The lattice parameter c and electronic permittivity of crystals of space group I-42d that contain sulfur

Here we collect calculated values of the lattice parameter c and electronic permittivity for 13 crystals of space group I-42d that contain sulfur. Every value comes from PBEsol calculations run in the unnamed code.

| crystal | c (Å) | electronic relative permittivity |
|---|---|---|
| NaAlS2 | 8.968 | 4.16 |
| Mg2SeS | 11.562 | 4.47 |
| NaGaS2 | 8.992 | 4.73 |
| LiInS2 | 11.165 | 5.13 |
| LiBS2 | 8.069 | 5.58 |
| ZnBeS2 | 10.068 | 5.78 |
| SnS2 | 9.973 | 5.92 |
| GeS2 | 9.002 | 6.13 |
| AlAgS2 | 10.450 | 6.14 |
| CaLa2S4 | 8.593 | 7.86 |
| AgBS2 | 8.644 | 8.09 |
| CuBS2 | 9.023 | 8.67 |
| AuBS2 | 8.970 | 10.69 |

For the electronic permittivity, the extremes are AuBS2 (10.69) and NaAlS2 (4.16), the former being the highest and the latter the lowest. The lattice parameter c and the electronic permittivity show no obvious connection across these crystals. Although NaGaS2 and AuBS2 are almost matched in lattice parameter c (8.992 Å versus 8.970 Å), they are well apart in electronic permittivity (4.73 versus 10.69).